Each row of the table is one of 12 crystals that contain titanium, and the columns give the Young's modulus, transverse speed of sound and volume per atom. These values were obtained by calculation with PET-OMat-S in UPET.

| crystal | Young's modulus (GPa) | transverse speed of sound (km/s) | volume per atom (Å³) |
|---|---|---|---|
| Ti5Co (R-3m) | 144.72 | 3.293 | 16.064 |
| Ti3Ga (I4/mmm) | 139.25 | 3.159 | 16.420 |
| Ti3Mo5 (Im-3m) | 38.46 | 1.264 | 15.744 |
| TiTaSi3Ge (C222) | 263.25 | 3.879 | 14.898 |
| TiCrH (Amm2) | 191.26 | 3.623 | 10.052 |
| LiTi2 (P6_3/mmc) | 85.13 | 3.052 | 16.255 |
| Hf2TiMoC4 (C2/m) | 439.79 | 4.232 | 11.309 |
| Ti2IrSi2 (P4/mbm) | 265.81 | 3.707 | 14.768 |
| TiNb3Al4Ru8 (R-3m) | 272.74 | 3.467 | 14.692 |
| HfTiCN (P4/mmm) | 422.36 | 4.282 | 11.170 |
| ZrTiVN3 (P3m1) | 323.94 | 4.480 | 10.189 |
| TiZnO3 (R-3) | 126.64 | 3.034 | 10.701 |

For transverse speed of sound, the table runs from 1.264 km/s for Ti3Mo5 up to 4.480 km/s for ZrTiVN3. There is a tendency here, though not a strict law. A higher transverse speed of sound generally goes with a higher Young's modulus. Not every pair follows this rule. TiTaSi3Ge has a higher transverse speed of sound than TiNb3Al4Ru8 (3.879 km/s against 3.467 km/s), yet its Young's modulus is lower: 263.25 GPa against 272.74 GPa. Calculations like these do not tell us whether all of these crystals can actually be made. Some of them exist only on paper.